Listed here are 8 crystals that contain aluminium with their formation energy, Debye temperature and longitudinal speed of sound, each obtained from a MACE-MPA-0 calculation in MACE.

```
crystal	formation energy (eV/atom)	elastic Debye temperature (K)	longitudinal speed of sound (km/s)
Sc2AlBiO6 (R-3)	-2.816	491.61	6.45
NaLiAl2O4 (Pc)	-2.771	615.17	7.18
Al2SnO5 (Cmcm)	-2.601	611.19	7.74
Al4SbPN2 (Pm)	-0.686	427.33	6.61
Sc2Al4FeGe2 (I4/mmm)	-0.543	463.32	6.33
Al4NiCu (C2/m)	-0.203	363.83	5.83
Al8Bi3Sb3P2 (P3m1)	-0.112	230.66	4.25
Al2GaB3As6 (P3m1)	0.019	353.64	5.22
```

The highest formation energy in the table belongs to Al2GaB3As6, at 0.019 eV/atom, and the lowest to Sc2AlBiO6, at -2.816 eV/atom. In general, the formation energy is lower where the Debye temperature is higher, with some exceptions. For NaLiAl2O4 and Sc2AlBiO6, things go the other way: NaLiAl2O4 leads in Debye temperature with 615.17 K against 491.61 K, but its formation energy is higher, at -2.771 eV/atom compared with -2.816 eV/atom. On average, the formation energy comes to -2.729 eV/atom for the 3 crystals that contain oxygen, against -0.305 eV/atom for the rest.